## Calculated maximum atomic spin moment and density of states near the Fermi level for films that contain tin

The table below gives the maximum atomic spin moment and density of states near the Fermi level of 9 films that contain tin, calculated with r2SCAN in VASP. These calculations start from structures that had already been relaxed with PBEsol.

| crystal | crystal structure | film | max. spin moment of an atom (μB) | DOS within 0.2 eV of the Fermi level (states/eV per atom) |
|---|---|---|---|---|
| MnCu2Sn(001) | Cmcm | 4.3 Å | 4.116 | 0.422 |
| FeSn2(101) | I4/mcm | 10.2 Å | 2.662 | 0.519 |
| MnRh2Sn(110) | Heusler | 4.4 Å | 4.101 | 0.559 |
| MnSn2(101) | I4/mcm | 8.2 Å | 3.483 | 0.584 |
| MnNi2Sn(110) | Heusler | 8.4 Å | 4.068 | 0.589 |
| Fe5Ge3Sn2(10-10) | – | 7 Å, Sn at the surface | 2.498 | 0.658 |
| VGeSn(010) | Fdd2 | 9.0 Å | 2.307 | 0.678 |
| VRh2Sn(100) | I4/mmm | 4.0 Å | 0.845 | 0.798 |
| Ti6SnPb(0001) | – | 10 Å, Sn at the surface | 0.891 | 0.865 |

The density of states near the Fermi level is highest for Ti6SnPb(0001) and lowest for MnCu2Sn(001), with values of 0.865 states/eV per atom and 0.422 states/eV per atom. In most cases, a crystal whose maximum atomic spin moment is larger has a lower density of states near the Fermi level. Compare MnNi2Sn(110) with FeSn2(101): the maximum atomic spin moment is 4.068 μB for MnNi2Sn(110) and 2.662 μB for FeSn2(101), so MnNi2Sn(110) has the larger maximum atomic spin moment. Its density of states near the Fermi level, however, is higher, 0.589 states/eV per atom against 0.519 states/eV per atom.